## Calculated formation energy, Debye temperature, elastic constant C11 and bulk modulus of crystals of space group R3 that contain oxygen

Listed below are the formation energy, Debye temperature, elastic constant C11 and bulk modulus of 9 crystals of space group R3 that contain oxygen. The numbers come from calculations with SevenNet-l3i5+D3(BJ) as the method and SevenNet 0.13.0 as the code.

| crystal | formation energy (eV/atom) | elastic Debye temperature (K) | C11 (GPa) | bulk modulus (GPa) |
|---|---|---|---|---|
| HfZn2SiO6 | −2.4061 | 569.8 | 390 | 218 |
| HfZn2GeO6 | −2.1326 | 510.7 | 341 | 198 |
| AlIn3O6 | −1.9699 | 490.7 | 306 | 171 |
| HfZn2SnO6 | −2.1481 | 453.1 | 292 | 172 |
| Ga3SbO6 | −1.6532 | 460.4 | 270 | 155 |
| Y2ScInO6 | −3.1079 | 472.8 | 268 | 149 |
| HfZn2PbO6 | −1.8827 | 377.1 | 256 | 153 |
| La5AlO9 | −3.4067 | 235.6 | 171 | 101 |
| La5ScO9 | −3.5002 | 289.0 | 168 | 88 |

As a rule, where the elastic constant C11 is higher, the bulk modulus is higher too. AlIn3O6 and HfZn2SnO6 go against this tendency: AlIn3O6 has the higher elastic constant C11 (306 GPa against 292 GPa), yet its bulk modulus is lower, 171 GPa against 172 GPa. Of all crystals in the table, HfZn2SiO6 has the highest elastic constant C11, at 390 GPa, and La5ScO9 the lowest, at 168 GPa.